# Minimum direct gap, volume per atom, formation energy and density of crystals of space group R3m

The minimum direct gap, volume per atom, formation energy and density shown here for 14 crystals of space group R3m were obtained by calculation, with LDA as the method and GPAW as the program.

| crystal | minimum direct gap (eV) | volume per atom (Å³) | formation energy (eV/atom) | density (g/cm³) |
|---|---|---|---|---|
| AlPN2 | 1.5 | 10.108 | -0.508 | 3.5 |
| GeSiC2 | 2.0 | 11.397 | 0.299 | 4.5 |
| HfSnO3 | 2.7 | 13.784 | -2.824 | 8.3 |
| MoS2 | 1.8 | 16.830 | -1.106 | 5.3 |
| ZnGaPS | 1.7 | 19.356 | -0.626 | 4.2 |
| Al2SeS | 2.3 | 22.288 | -0.812 | 3.1 |
| GaInS2 | 0.9 | 22.586 | -0.643 | 4.6 |
| GaInAsP | 0.3 | 23.465 | -0.273 | 5.1 |
| AlSbTeSe2 | 0.4 | 24.568 | -0.377 | 5.9 |
| AlGaSbAs | 0.5 | 25.029 | -0.210 | 4.9 |
| Mg2PBr | 0.2 | 25.877 | -0.846 | 2.6 |
| Al2TeSe | 1.1 | 26.740 | -0.474 | 4.0 |
| TlBiTeSe | 0.2 | 29.881 | -0.321 | 8.6 |
| MgCdTe2 | 1.3 | 32.418 | -0.599 | 5.0 |

On the whole, crystals with a larger minimum direct gap have a smaller volume per atom, though there are exceptions. The tendency does not always hold. For MgCdTe2 the minimum direct gap is 1.3 eV, for GaInAsP it is 0.3 eV. The volume per atom of MgCdTe2 is 32.418 Å³, which is larger than the 23.465 Å³ of GaInAsP. The volume per atom spans from 10.108 Å³ for AlPN2 up to 32.418 Å³ for MgCdTe2. If we separate out the 4 crystals that contain tellurium, their mean volume per atom is 28.402 Å³, against 19.072 Å³ for the rest. Volumes calculated with LDA tend to be slightly smaller than measured ones, which makes the densities slightly too high. It should be said that such calculations cannot tell us whether each of these crystals can actually be made. Some are known only on paper.